For 7 films with (010) faces, surface energy relative to the bulk and H2 and ionisation energy were calculated with r2SCAN in VASP and are tabulated below.

```
crystal        crystal structure              film  surface energy against bulk and H2 (J/m²)  ionisation energy (eV)
SiSn(010)                   Imm2  11.1 Å, H-capped                                       0.23                     4.7
Si2Ge3Sn(010)               Imm2   6.1 Å, H-capped                                       0.23                     4.4
Si5Sn(010)                  Imm2   5.9 Å, H-capped                                       0.14                     4.5
SiGe5(010)                  Imm2  18.2 Å, H-capped                                       0.35                     4.4
Si4GeSn(010)                Imm2   6.0 Å, H-capped                                       0.15                     4.3
Si3Ge(010)                Pmc2_1   6.7 Å, H-capped                                       0.22                     4.7
SiGe(010)                     Cm   7.9 Å, H-capped                                       0.23                     4.7
```

With 0.35 J/m², SiGe5(010) tops the table in surface energy relative to the bulk and H2. At the bottom is Si5Sn(010), with 0.14 J/m². No clear link between the ionisation energy and the surface energy relative to the bulk and H2 appears here. Mean surface energy relative to the bulk and H2: 0.19 J/m² for the 4 crystals that contain tin, 0.27 J/m² for the others.